We calculate the work function and density of states near the Fermi level of 8 films with (110) faces with r2SCAN, using VASP, and collect the values in the table below. The crystal structures come from a prior relaxation with PBEsol.

```
crystal          crystal structure                    film  work function (eV)  DOS within 0.2 eV of the Fermi level (states/eV per atom)
TiH2(110)                 fluorite                   9.3 Å                 3.1                                                       0.53
LaIrP(110)                  I4_1md                   7.3 Å                 3.4                                                       0.45
Zr2CO(110)                  P4/mmm                   4.6 Å                 2.4                                                       0.45
Fe3Ni5Ru2(110)                   –  9 Å, Ru at the surface                 4.8                                                       0.67
AlCo2Cu2(110)                 Imm2                   4.1 Å                 4.7                                                       0.53
IrO2(110)                     Pa-3                   6.9 Å                 5.3                                                       0.60
MgAgSb(110)           half-Heusler                   6.9 Å                 4.3                                                       0.16
Al4CoRh2Ru(110)               P4mm                   4.2 Å                 4.8                                                       0.80
```

The table shows a tendency for the density of states near the Fermi level to increase along with the work function. The tendency does not hold between MgAgSb(110) and TiH2(110): the work function is 4.3 eV for MgAgSb(110) and 3.1 eV for TiH2(110), but the density of states near the Fermi level is 0.16 states/eV per atom for MgAgSb(110) and 0.53 states/eV per atom for TiH2(110), so MgAgSb(110) has the lower density of states near the Fermi level. The work function ranges from 2.4 eV for Zr2CO(110) to 5.3 eV for IrO2(110).